Refractive index and maximum zone-centre phonon frequency without LO shift of crystals of space group P4mm

This table lists the refractive index and maximum zone-centre phonon frequency without LO shift of 8 crystals of space group P4mm, calculated with PBEsol in VASP. Mean atomic masses are derived from the formulas and do not depend on the calculations. The data set includes crystals that exist only on paper. Whether each of them can be made is not something these calculations reveal.

| crystal | long-wavelength refractive index | mean atomic mass (u) | max. phonon at Γ, no LO shift (cm⁻¹) |
|---|---|---|---|
| CsRbICl | 1.61 | 95.18 | 93 |
| Mg2HfTiO6 | 2.00 | 37.10 | 827 |
| CsNbO3 | 2.08 | 54.76 | 857 |
| Ba2ZrTiO6 | 2.32 | 50.97 | 747 |
| ZrTiGe2O6 | 2.49 | 38.03 | 814 |
| PbZrO3 | 2.49 | 69.28 | 554 |
| HfSnO3 | 2.53 | 69.04 | 583 |
| TiSnO3 | 2.66 | 42.91 | 769 |

The maximum zone-centre phonon frequency without LO shift ranges from 93 cm⁻¹ for CsRbICl to 857 cm⁻¹ for CsNbO3. As a tendency, the maximum zone-centre phonon frequency without LO shift is lower for crystals whose mean atomic mass is higher. CsNbO3 and ZrTiGe2O6 run against the tendency: with a mean atomic mass of 54.76 u against 38.03 u, CsNbO3 has the higher mean atomic mass, whereas its maximum zone-centre phonon frequency without LO shift, 857 cm⁻¹ against 814 cm⁻¹, is higher. Of the crystals listed, 4 contain titanium. Their mean maximum zone-centre phonon frequency without LO shift is 789 cm⁻¹, against 522 cm⁻¹ for the remainder.